Crystals that contain nitrogen and their density, volume per atom and minimum direct gap

I calculated the density, volume per atom and minimum direct gap of 18 crystals that contain nitrogen with PBE, running SIESTA, and set out the values in the table below. Note that only the mean atomic mass is not calculated here: it is determined by the formula.

```
crystal       structure  density (g/cm³)  volume per atom (Å³)  minimum direct gap (eV)  mean atomic mass (u)
Sr2NbInN4          C2/m            6.240                  14.6                    0.997                    55
YSc2Ga2N5          R-3m            5.601                  11.5                    1.645                    39
TiMoN2O2           C2/m            4.388                  12.9                    1.519                    34
NaGeN            P6_3mc            4.074                  14.9                    1.633                    37
Sr2BIN2            R-3m            3.957                  23.8                    2.954                    57
Cs2Zr2Au2PN3       Fmm2            5.468                  27.8                    1.002                    92
LiNO3              R-3c            2.284                  10.0                    3.173                    14
ScAl3N4           P-43m            3.238                  11.7                    3.650                    23
Hf2SnN4            Imma            9.198                  13.7                    1.477                    76
Si3N4            P6_3/m            3.096                  10.7                    4.280                    20
ScAl2GaN4         P-42m            3.898                  12.0                    3.246                    28
Mg2ZnN2           P-3m1            4.013                  11.8                    0.547                    28
BN             wurtzite            3.432                   6.0                    8.302                    12
Sc3In2N5           C2/m            5.893                  12.2                    1.405                    43
ZnGeN2           P2_1/c            5.504                  12.5                    1.484                    42
YScIn2N4             Cm            6.572                  13.2                    1.011                    52
Y2Sc2InN5          I4mm            5.644                  13.3                    0.331                    45
Ta3Al3N8            P-6            6.131                  14.2                    1.770                    53
```

Of the crystals in the table, BN has the largest minimum direct gap, 8.302 eV, and Y2Sc2InN5 the smallest, 0.331 eV. Looking down the table, I see that the crystals with a higher density mostly show a smaller minimum direct gap. I note an exception in Ta3Al3N8 and Mg2ZnN2. Although Ta3Al3N8 has a higher density (6.131 g/cm³) than Mg2ZnN2 (4.013 g/cm³), its minimum direct gap of 1.770 eV is larger than the 0.547 eV found for Mg2ZnN2. The 4 crystals that contain indium have a mean minimum direct gap of 0.936 eV, the others one of 2.620 eV.